# Calculated mean nearest-neighbour distances across crystals of space group P-4m2

Using MACE-MPA-0 in MACE, we calculated the mean nearest-neighbour distances of 10 crystals of space group P-4m2, and the results are listed below. The mean atomic mass is not a calculated result. It follows directly from the formula.

```
crystal      mean nearest-neighbour distance (Å)  mean atomic mass (u)
La2CuRuSb4                                2.9503                116.18
Mn2Ni3Au3                                 2.6785                109.61
Co3Cu3Sb2                                 2.6646                 76.37
TiNb2Co8Mo                                2.4915                 66.76
Mn3Fe3Sn2N2                               2.1044                 59.78
HfTiS4                                    2.4823                 59.10
Cr3Fe3Ni2N2                               2.0237                 46.89
ZrHfTi2O8                                 1.9889                 41.12
NbSiC2                                    1.9414                 36.25
Li2Mg2AsP                                 2.6241                 28.06
```

For mean nearest-neighbour distance, the extremes are La2CuRuSb4 (2.9503 Å), with the largest value, and NbSiC2 (1.9414 Å), with the smallest value. On the whole, mean atomic mass and mean nearest-neighbour distance go together here: where the mean atomic mass is higher, the mean nearest-neighbour distance is usually larger too. Exceptions exist. Take Mn3Fe3Sn2N2: its mean atomic mass, 59.78 u, is higher than that of Li2Mg2AsP, 28.06 u. Yet its mean nearest-neighbour distance, 2.1044 Å, is smaller than that of Li2Mg2AsP, 2.6241 Å. These calculations do not tell us whether all of these crystals can actually be made, and some of them exist only on paper.